We calculated the net spin moment per atom and volume per atom of 6 crystals that contain manganese with PBE, using GPAW, and the results are collected in the table.

| crystal | structure | net moment per atom (μB) | volume per atom (Å³) |
|---|---|---|---|
| MnAuAs | P4/nmm | 0.0 | 17.96 |
| KMnF3 | cubic perovskite | 0.0 | 15.35 |
| V2MnO6 | C2/m | 0.6 | 13.66 |
| Mn5Si3 | P6_3/mcm | 1.4 | 12.36 |
| Mn5Ge3 | P6_3/mcm | 1.7 | 13.72 |
| Mn5Sn3 | P6_3/mcm | 1.9 | 16.90 |

Consider the series Mn5Si3 1.4 μB, Mn5Ge3 1.7 μB, Mn5Sn3 1.9 μB. Only one element changes, moving down its group, and each step brings a larger value of the net spin moment per atom. Knowing the volume per atom of a crystal in this table tells us little about its net spin moment per atom.